### Table of density of states near the Fermi level and defect formation energy for sulfur vacancies

The values of density of states near the Fermi level and defect formation energy in this table are calculated, not measured. They come from rVV10 runs in the unnamed code for 15 sulfur vacancies.

| crystal | crystal structure | defect | DOS within 0.4 eV of the Fermi level (states/eV per atom) | defect formation energy (eV) |
|---|---|---|---|---|
| TaWSeS3 | P3m1 | S vacancy (site 2 of 6), cell of 35 atoms | 0.414 | 3.623 |
| GaNiS2Br2 | Pmm2 | S vacancy (site 2 of 2), cell of 23 atoms | 0.371 | 0.939 |
| Nb2Sn2SeS7 | P3m1 | S vacancy (site 6 of 7), cell of 35 atoms | 0.363 | 2.286 |
| VPtSnS6 | Cm | S vacancy (next to 2 Sn and 1 V), cell of 26 atoms | 0.368 | 1.037 |
| TaWMoS6 | P3m1 | S vacancy (site 1 of 6), cell of 35 atoms | 0.172 | 2.884 |
| Hf2Te3S | C2/m | S vacancy, cell of 35 atoms | 0.334 | 3.792 |
| Zr3PtTe4S4 | Pm | S vacancy (site 3 of 4), cell of 23 atoms | 0.385 | 3.888 |
| Hf2TaSnS8 | P3m1 | S vacancy (site 7 of 8), cell of 47 atoms | 0.325 | 4.214 |
| TaSn4S10 | P-3m1 | S vacancy (site 3 of 5), cell of 44 atoms | 0.274 | 2.070 |
| NbWSeS3 | Cm | S vacancy (site 6 of 6), cell of 23 atoms | 0.420 | 3.119 |
| TaS2 | R3m | S vacancy (site 2 of 4), cell of 23 atoms | 0.436 | 1.244 |
| Ta2W2TeS7 | P3m1 | S vacancy (site 5 of 7), cell of 35 atoms | 0.342 | 2.949 |
| ReMo3TeS7 | P3m1 | S vacancy (site 5 of 7), cell of 35 atoms | 0.263 | 3.002 |
| Zr3Te2S4 | P3m1 | S vacancy (site 2 of 4), cell of 35 atoms | 0.377 | 4.094 |
| Pt5Se8S2 | Cm | S vacancy (site 1 of 2), cell of 29 atoms | 0.289 | 1.830 |

The defect formation energy ranges from 0.939 eV for the S vacancy in GaNiS2Br2 to 4.214 eV for the S vacancy in Hf2TaSnS8. In this set, the defect formation energy does not follow the density of states near the Fermi level in any clear way. Averaged over the 5 crystals that contain tellurium, the defect formation energy is 3.545 eV. Averaged over all others, it is 2.325 eV. A similar density of states near the Fermi level does not mean a similar defect formation energy. The S vacancy in GaNiS2Br2 has 0.371 states/eV per atom and 0.939 eV, while the S vacancy in Zr3Te2S4 has 0.377 states/eV per atom and 4.094 eV. The energies given are for neutral defects. Atoms are taken from or returned to the pure elements.